The table lists density of states near the Fermi level and maximum atomic spin moment for 10 point defects in crystals that contain nickel. All values were calculated at the MS2 level with VASP 6.6.1. The crystal structures were relaxed beforehand with PBEsol.

```
crystal     crystal structure                                                                defect  DOS within 0.4 eV of the Fermi level (states/eV per atom)  max. spin moment of an atom (μB)
CoNiSi2                  Pmm2                                   Ni-on-Co antisite, cell of 32 atoms                                                        0.2                              0.59
FeNi6Sb                P4/mmm                                          Fe vacancy, cell of 31 atoms                                                        0.6                              3.10
ScZrNi3Ru3              P-4m2                                                              16.7% Fe                                                        0.9                              1.91
AlNi                     R-3m                                                                25% Co                                                        0.5                              0.97
LaNi2As2               P4/nmm                                            Co-doped, cell of 30 atoms                                                        0.4                              1.41
CoNiB                    Fmmm  B vacancy, −2.4% biaxial strain in the (100) plane, cell of 23 atoms                                                        0.6                              1.45
ScNi5                  P6/mmm                                                                10% Mn                                                        0.8                              3.30
LaFeNi4                 P-6m2                                                              12.5% Co                                                        0.8                              2.77
TaAlNiAg                F-43m                                            Mn-doped, cell of 32 atoms                                                        0.5                              1.24
AlCoNiRu                F-43m                                   Al-on-Ni antisite, cell of 32 atoms                                                        0.6                              1.31
```

Crystals with a larger maximum atomic spin moment mostly have a higher density of states near the Fermi level as well. The Fe vacancy in FeNi6Sb and ScZrNi3Ru3 with 16.7% Fe go against this tendency. The Fe vacancy in FeNi6Sb has the larger maximum atomic spin moment (3.10 μB against 1.91 μB), but its density of states near the Fermi level is lower (0.6 states/eV per atom against 0.9 states/eV per atom). The highest density of states near the Fermi level in the table belongs to ScZrNi3Ru3 with 16.7% Fe, at 0.9 states/eV per atom. The lowest belongs to the Ni-on-Co antisite in CoNiSi2, at 0.2 states/eV per atom.